# Calculated formation energy, bulk modulus and shear modulus for crystals that contain antimony

Calculations with PBEsol, run in VASP, gave the formation energy, bulk modulus and shear modulus of 7 crystals that contain antimony, which are listed in the table.

\begin{tabular}{lrrrr}
\hline
crystal & structure & formation energy (eV/atom) & bulk modulus (GPa) & shear modulus (GPa) \\
\hline
Ta2NbSbO10 & Pm & -2.3642 & 25.3 & 23 \\
MgSiSbN & P3m1 & -0.3681 & 62.1 & 27 \\
Al2BSbP2 & P3m1 & -0.2323 & 89.3 & 53 \\
Ga3SbAsP & Imm2 & -0.2301 & 66.5 & 40 \\
Al2In2SbP3 & Pm & -0.2183 & 64.3 & 31 \\
Ga4Sb2AsP & I-42m & -0.1915 & 61.4 & 37 \\
GaIn2SbAs2 & I-4m2 & -0.1454 & 53.3 & 26 \\
\hline
\end{tabular}

In this set, the formation energy was highest for GaIn2SbAs2, with -0.1454 eV/atom, and lowest for Ta2NbSbO10, with -2.3642 eV/atom. No clear connection between the shear modulus and the formation energy was found in this set. Averaged over the 4 crystals that contain phosphorus, the formation energy was -0.2180 eV/atom. For the other crystals, the mean was -0.9592 eV/atom.